**Table of formation energy and net spin moment per atom: crystals of three elements**

Values: formation energy and net spin moment per atom of 6 crystals of three elements, obtained from PBE+U calculations run in VASP 6.6.1. The mean atomic mass is not a calculated result but follows from the formula.

| crystal | structure | formation energy (eV/atom) | net moment per atom (μB) | mean atomic mass (u) |
|---|---|---|---|---|
| Ba2Ni7F18 | P-1 | −2.77 | 0.07 | 38 |
| Mn2NiF6 | P4_2/mnm | −2.76 | 0.00 | 31 |
| Na6Cr7O14 | R-3 | −2.24 | 0.74 | 27 |
| GaFe2O4 | Imma | −1.84 | 0.14 | 35 |
| GdB2C2 | P4/mbm | −0.41 | 1.44 | 41 |
| GdFe4C4 | P4_2/n | 0.05 | 0.51 | 48 |

GdFe4C4 has the highest formation energy in the table, 0.05 eV/atom, and Ba2Ni7F18 the lowest, −2.77 eV/atom. Where the net spin moment per atom is larger, the formation energy tends to be higher too. Ba2Ni7F18 goes against this: its net spin moment per atom is larger than that of Mn2NiF6 (0.07 μB against 0.00 μB), yet its formation energy is lower (−2.77 eV/atom against −2.76 eV/atom).